For 18 crystals of space group P-4m2, the densities of states near the Fermi level were calculated with PBE. The calculations were run in GPAW, and the results are collected in the table below. The geometries used here come from an earlier relaxation with PBEsol. The mean atomic mass is not a calculated result. It follows directly from the chemical formula.

\begin{tabular}{lrr}
\hline
crystal & DOS within 0.2 eV of the Fermi level (states/eV per atom) & mean atomic mass (u) \\
\hline
Nb2Co3Ru3 & 1.08 & 83.2 \\
FeCo3Cu3W & 0.96 & 75.9 \\
TiTaO4 & 0.72 & 48.8 \\
HfNbO4 & 0.65 & 55.9 \\
ZrNbO4 & 0.64 & 41.4 \\
AlFeCu3Pd3 & 0.59 & 74.1 \\
V2AgSb3 & 0.54 & 95.8 \\
Pb3C & 0.51 & 158.4 \\
Mn2AgAuAs2 & 0.44 & 94.1 \\
Sc2ZnCuSi4 & 0.44 & 41.4 \\
KVCuN2 & 0.37 & 36.3 \\
ZrSnSe4 & 0.20 & 87.6 \\
Cs2AgBiSb2 & 0.19 & 137.7 \\
KNa3Al2In2 & 0.19 & 49.0 \\
Nb2CuAuSi4 & 0.18 & 69.8 \\
GeSn4C3 & 0.17 & 72.9 \\
GeSn2C & 0.17 & 80.5 \\
Hf2ZnCuSi4 & 0.15 & 74.8 \\
\hline
\end{tabular}

The density of states near the Fermi level ranges from 0.15 states/eV per atom for Hf2ZnCuSi4 to 1.08 states/eV per atom for Nb2Co3Ru3. Knowing the density of states near the Fermi level of a crystal in this table says little about its mean atomic mass. The mean density of states near the Fermi level is 0.18 states/eV per atom for the 3 crystals that contain tin. It is 0.51 states/eV per atom for all other crystals in the table.